**Effective hole mass and band gap for a set of crystals that contain tantalum**

We report calculated effective hole mass and band gap for 6 crystals that contain tantalum. Calculations used SCAN in VASP. The calculations used structures relaxed at the PBE level. The mean atomic masses listed are formula-based values, not calculation results.

```
crystal	structure	hole mass (mₑ)	mean atomic mass (u)	band gap (eV)
Lu2TaNbO8	P2	1.93	62.6	3.9
TaN	I4_1md	0.18	97.5	0.7
Y2TaNbO8	P2	1.81	48.3	3.9
LuTaO4	C2/c	1.89	70.0	4.5
Ta2O5	Cmmm	2.20	63.1	2.5
Ta2NbVO10	Pm	2.42	47.6	1.8
```

The band gap ranges from 0.7 eV for TaN to 4.5 eV for LuTaO4. Within this table, mean atomic mass does not follow band gap in any evident way.